**Films that contain germanium: density of states near the Fermi level and work function**

For 14 films that contain germanium, the density of states near the Fermi level and work function were computed at the RPBE level with VASP. The results are collected in the table. The calculations were performed on structures previously relaxed at the PBE level.

| crystal | crystal structure | film | DOS within 0.2 eV of the Fermi level (states/eV per atom) | work function (eV) |
|---|---|---|---|---|
| W3Si4Ge2(010) | C2/m | 6.9 Å | 0.669 | 4.223 |
| Pt2SiGe(100) | Pmma | 5.0 Å | 0.167 | 4.737 |
| Ni2SiGe(010) | Pmc2_1 | 5.8 Å | 0.648 | 4.182 |
| SiGe2C(11-20) | P3m1 | 5.4 Å | 0.587 | 4.880 |
| TiTaSi3Ge(100) | C2 | 6.4 Å | 0.542 | 4.131 |
| TaPtWSi2Ge(100) | – | 8 Å, Pt at the surface | 0.666 | 4.652 |
| TiSiGe(001) | C2/c | 8.7 Å | 0.740 | 3.679 |
| TiNiSiGe(100) | Pmn2_1 | 7.7 Å | 0.566 | 4.187 |
| CoNiGe2(010) | Pmn2_1 | 21.3 Å | 0.615 | 4.508 |
| MoSiGe(100) | Cmmm | 9.3 Å | 0.561 | 4.108 |
| MgMnGe(100) | P4/nmm | 7.8 Å | 0.746 | 4.062 |
| TaCo3Ir3Si3Ge2(100) | – | 14 Å, Ta at the surface | 0.457 | 3.914 |
| SiGe2Pb(11-20) | R3m | 6.3 Å | 0.273 | 4.078 |
| NaAlGe(100) | P4/nmm | 6.3 Å | 0.307 | 3.587 |

No systematic connection is found between the density of states near the Fermi level and the work function of the crystals listed. Among the crystals listed, MgMnGe(100) has the highest density of states near the Fermi level, at 0.746 states/eV per atom, and Pt2SiGe(100) the lowest, at 0.167 states/eV per atom.